For a first look at crystals of three elements, the table shows the mean nearest-neighbour distance, minimum optical phonon frequency and maximum zone-centre phonon frequency without LO shift of 7 of them, as calculated with PBEsol in VASP.

| crystal | structure | mean nearest-neighbour distance (Å) | min. optical phonon at Γ (cm⁻¹) | max. phonon at Γ, no LO shift (cm⁻¹) |
|---|---|---|---|---|
| KClO3 | P2_1/m | 1.76 | 52.6 | 936 |
| CsClO3 | R3m | 1.84 | 71.0 | 899 |
| Cu2PF | P-4m2 | 2.16 | 28.2 | 413 |
| TaAlNi2 | Heusler | 2.56 | 127.5 | 303 |
| AlCuAg | Pmmm | 2.57 | -69.2 | 323 |
| GaInTe3 | P6_3/mmc | 2.80 | -99.0 | 210 |
| GaInTe2 | P4/mmm | 2.99 | 35.4 | 137 |

There is a tendency here: a higher maximum zone-centre phonon frequency without LO shift usually goes along with a smaller mean nearest-neighbour distance. AlCuAg and TaAlNi2 go against this. With 323 cm⁻¹, AlCuAg has the higher maximum zone-centre phonon frequency without LO shift (for TaAlNi2 it is 303 cm⁻¹), but the mean nearest-neighbour distance of AlCuAg, 2.57 Å, is larger than that of TaAlNi2, 2.56 Å. Phonon tables like this one list imaginary frequencies as negative values. Whenever one appears, the structure is not stable in this form.